For 11 crystals of space group Imm2, minimum direct gaps were calculated with PBE in CP2K 2026.2 and are given in the table. The structures used here came from an earlier relaxation with PBEsol. The mean atomic mass was not calculated but followed from the formula.

```
crystal       mean atomic mass (u)  minimum direct gap (eV)
Cd3Te2Se                     111.9                    0.547
In5As2P3                      81.7                    0.165
Ga5As2P3                      59.1                    1.146
AlGa4In2P7                    53.7                    1.354
AlGaInP3                      50.7                    1.494
BaSrMgO3                      49.5                    1.651
Al2In3N5                      46.8                    0.769
Al5As2P3                      37.8                    1.339
Mg2Cd2SiGeO8                  35.9                    1.750
K3AuH4O4                      31.9                    0.305
Sc2AlGaN4                     30.3                    0.770
```

Of the crystals listed, Mg2Cd2SiGeO8 had the largest minimum direct gap, 1.750 eV, and In5As2P3 the smallest minimum direct gap, 0.165 eV. The data gave no sign of a clear link between mean atomic mass and minimum direct gap. Going down the group in Al5As2P3 1.339 eV, Ga5As2P3 1.146 eV, In5As2P3 0.165 eV, the minimum direct gap decreased at every step.